Each row is one of 7 films with (11-20) faces that contain silver, and the columns give its surface energy and mean nearest-neighbour distance as calculated with PET-MAD-S 1.6 using UPET.

```
crystal           crystal structure    film  surface energy (J/m²)  mean nearest-neighbour distance (Å)
AlAgO2(11-20)                  R-3m   4.4 Å                    1.5                               1.8660
Y2CoAgSb2(11-20)                R3m   9.1 Å                    1.1                               2.6839
AlAg(11-20)                    R-3m  13.3 Å                    1.1                               2.7517
Al3Ag(11-20)                  P-6m2   4.3 Å                    1.0                               2.6577
CaAgAs(11-20)              P6_3/mmc   4.4 Å                    0.9                               2.7202
Na3Ag2Cl5(11-20)               R-3m   6.1 Å                    0.4                               2.6393
LiAgCl2(11-20)                 R-3m   3.7 Å                    0.2                               2.3294
```

Knowing the mean nearest-neighbour distance of a crystal here tells you little about its surface energy. Al3Ag(11-20) and Na3Ag2Cl5(11-20) have nearly the same mean nearest-neighbour distance (2.6577 Å and 2.6393 Å), but their surface energy differs clearly: 1.0 J/m² against 0.4 J/m².